### Results for crystals that contain phosphorus: band gap, density and Young's modulus

I ran LDA calculations in CP2K for 14 crystals that contain phosphorus, and the table gives their band gap, density and Young's modulus.

```
crystal        structure  band gap (eV)  density (g/cm³)  Young's modulus (GPa)
Na3PS4             I-43m            1.9             2.40                   38.7
Ca2PCl              P3m1            1.8             2.26                   26.3
Al4AsP3             Amm2            1.3             2.78                  120.3
AlGaInP3            P3m1            1.0             3.92                  113.5
Al3Ga3Sb2As3P       P31m            0.9             4.63                  102.0
Al3BAs2P2           Fmm2            0.9             3.39                  144.0
AlGa2SbP2           Imm2            0.7             4.34                  111.7
AlGaIn4As2P4        C222            0.6             4.80                   92.2
GaBP2              P-6m2            0.3             3.05                   75.5
GaInAsP             Pmm2            0.2             5.13                   98.1
In4SbAs2P          P-42m            0.0             5.57                   68.9
SnP2              P2_1/m            0.0             4.69                   58.7
In4BAsP4            Imm2            0.0             4.99                   81.3
InP              WC type            0.0             5.85                   73.6
```

There is no clear trend linking the Young's modulus to the band gap in these results. The highest Young's modulus in the table belongs to Al3BAs2P2 (144.0 GPa), the lowest to Ca2PCl (26.3 GPa). With LDA, volumes usually come out slightly smaller than measured ones, which makes the densities slightly too high.